**Volume per atom and minimum direct gap of crystals that contain tellurium**

All values in the table are calculated. They cover the volume per atom and minimum direct gap of 11 crystals that contain tellurium and come from PBE+U runs in VASP 6.6.1.

| crystal | volume per atom (Å³) | minimum direct gap (eV) |
|---|---|---|
| Zn2TeS (P-4m2) | 24.25 | 1.08 |
| Zn4TeSe3 (R3m) | 24.68 | 0.62 |
| MgZn5Te3Se3 (P3m1) | 26.70 | 0.82 |
| Mg2TeS (P-4m2) | 28.25 | 1.74 |
| ZnTe (zinc blende) | 29.22 | 1.32 |
| Cd2TeS (P-4m2) | 30.95 | 0.45 |
| MgZnTe2 (P3m1) | 31.80 | 1.48 |
| Pb3Te2S (P-3m1) | 32.26 | 0.72 |
| ZnCdTe2 (P3m1) | 32.74 | 0.69 |
| NaMn2InTe4 (I-42m) | 36.41 | 1.70 |
| ZnPbTe2 (P3m1) | 37.15 | 0.60 |

In this table there is no clear relation between volume per atom and minimum direct gap. MgZnTe2 and Pb3Te2S are close in volume per atom, 31.80 Å³ against 32.26 Å³, but not in minimum direct gap, 1.48 eV against 0.72 eV.